We take 7 crystals that contain cadmium and compare their volume per atom and band gap, calculated with LDA using CP2K.

\begin{tabular}{lrrr}
\hline
crystal & structure & volume per atom (Å³) & band gap (eV) \\
\hline
CdGeAs2 & Aem2 & 24.5 & 0.000 \\
Cd2TeSe & C2/m & 24.3 & 0.000 \\
Cd2Sn2TeSe3 & P4/mmm & 24.9 & 0.000 \\
Cd4Te2SeS & Pm & 29.6 & 0.000 \\
MgZnCd2O4 & R3m & 13.6 & 0.203 \\
ZnCd3Se8 & R-3 & 22.5 & 0.435 \\
Mg2ZnCdS4 & I-42m & 21.9 & 2.115 \\
\hline
\end{tabular}

The volume per atom spans from MgZnCd2O4, at 13.6 Å³, to Cd4Te2SeS, at 29.6 Å³. A larger volume per atom usually comes with a smaller band gap here, with some exceptions. The trend fails for ZnCd3Se8 and MgZnCd2O4. ZnCd3Se8 leads in volume per atom, 22.5 Å³ to 13.6 Å³, and yet its band gap of 0.435 eV is larger than the 0.203 eV of MgZnCd2O4. The 3 crystals that contain zinc have a mean volume per atom of 19.3 Å³. For the others it is 25.8 Å³.

With LDA, volumes tend to be slightly too small, which makes the densities slightly too high.